## Calculated densities for crystals of space group I4/m

The following table gives the densities for 16 crystals of space group I4/m. The values are results of r2SCAN calculations run in GPAW 26.7.0. Mean atomic masses are also listed. They follow from the formula of each crystal rather than from the calculations.

| crystal | mean atomic mass (u) | density (g/cm³) |
|---|---|---|
| Ag4Mo | 105.5 | 10.024 |
| Sr2RuPbO6 | 58.0 | 7.014 |
| Sr2HfPbO6 | 65.7 | 7.698 |
| Zr5CN4 | 52.4 | 7.120 |
| Ti5Se4 | 61.7 | 5.631 |
| Ti5S4 | 40.8 | 4.119 |
| Sr2RuSnO6 | 49.1 | 6.378 |
| CoNi4Si10 | 38.3 | 4.940 |
| Sr2TiRuO6 | 42.0 | 5.804 |
| Ga2Te5 | 111.1 | 5.684 |
| Ca2TiRuO6 | 32.5 | 4.781 |
| Zr5Te4 | 107.4 | 7.045 |
| Pd4Mo | 104.3 | 11.619 |
| Hf5CN4 | 96.0 | 13.510 |
| Mg4ZnO5 | 24.3 | 4.280 |
| Sr2MgWO6 | 47.9 | 6.421 |

Of all crystals listed, Hf5CN4 shows the highest density (13.510 g/cm³). At the other end of the range stands Ti5S4, with 4.119 g/cm³. Ordering the crystals by mean atomic mass shows that the density mostly follows. Those with a higher mean atomic mass usually have a higher density. Against this tendency, Ga2Te5 has a higher mean atomic mass than Zr5CN4 (111.1 u and 52.4 u) but a lower density (5.684 g/cm³ and 7.120 g/cm³). Since density is mean atomic mass over volume per atom, heavier atoms can be outweighed by a larger volume per atom. This is the case for Ga2Te5, whose volume per atom of 32.4 Å³ exceeds the 12.2 Å³ of Zr5CN4, making Ga2Te5 the less dense of the two. For the rest of the table the mean density is 7.644 g/cm³, whereas for the 4 crystals that contain titanium it is 5.084 g/cm³.